Results for elemental crystals: density and volume per atom

This table holds calculated density and volume per atom for 8 elemental crystals. The calculations used PBEsol+D3 and were run in Quantum ESPRESSO.

```
crystal      density (g/cm³)  volume per atom (Å³)
Cu (Cmcm)                9.1                 11.59
Al (fcc)                 2.8                 16.03
Nb (bcc)                 9.0                 17.10
Ga (I4/mmm)              6.7                 17.19
Nb (fcc)                 8.8                 17.63
Sb (fcc)                 7.9                 25.60
Pb (fcc)                11.8                 29.13
Na (bcc)                 1.1                 35.98
```

The volume per atom does not follow the density in any clear way in these data. Mean atomic mass divided by volume per atom gives the density. In u and Å³, a factor of 1.6605 turns this into g/cm³. For Pb the density is 11.8 g/cm³, the highest value here. For Na it is 1.1 g/cm³, the lowest value.